MACE calculations at the MACE-MPA-0 level supplied the change in volume per atom and substitution energy of the 19 point defects in crystals that contain zinc collected here.

```
crystal,crystal structure,defect,change in volume (%),substitution energy (eV)
TiZn2O4,P4_322,"Bi-doped, cell of 28 atoms",4.383,6.63
KZn2BCl2O3,R32,"S-doped, cell of 36 atoms",0.382,3.07
InGaZnO4,R3m,"Ir-doped, cell of 49 atoms",-0.896,3.03
Zn5Cd2Se2S5,R3m,"Sb-doped, cell of 42 atoms",1.739,2.44
MgZn5O6,Cm,"Cu-doped, cell of 36 atoms",-0.035,2.21
MgZnO2,P3m1,"Cu-doped, cell of 36 atoms",-0.027,2.16
Zn3Cd3Se2S4,P3m1,"Bi-doped, cell of 36 atoms",1.402,1.46
ZnCdSeS,P3m1,"I-doped, −1% biaxial strain in the (0001) plane, cell of 36 atoms",1.330,0.89
Zn2CdS3,P3m1,"Cu-doped, cell of 24 atoms",-2.486,0.86
ZnGa2SiAs4,I-42m,"Ge-doped, cell of 40 atoms",-0.216,0.79
Mg2ZnCdTe4,P3m1,"Al-doped, cell of 32 atoms",-1.954,0.40
Ba2ZnSb2,Ibam,"Hg-doped, cell of 30 atoms",1.182,0.36
MgZn3O4,P3m1,"La-doped, cell of 32 atoms",5.408,0.35
Zn2CdSeS2,Imm2,"Br-doped, cell of 30 atoms",0.442,0.07
ZnCd5Se3S3,P3m1,"Cl-doped, cell of 36 atoms",1.191,-0.08
Mg2ZnCdSe4,I-42m,"S-doped, cell of 32 atoms",-0.902,-0.15
MnZn,CsCl type,"Ga-doped, cell of 32 atoms",-0.062,-0.39
CaZnC2O6,R-3,"Al-doped, cell of 40 atoms",2.280,-0.76
Cu2ZnSnS4,I-42m,"Zr-doped, cell of 32 atoms",0.042,-2.66
```

As far as this table goes, substitution energy and change in volume per atom appear unrelated. Cu-doped Zn2CdS3 has the smallest change in volume per atom in the set, -2.486 %, while that of La-doped MgZn3O4 is the largest, at 5.408 %. The energies given are those of neutral defects, where atoms are exchanged with the pure elements.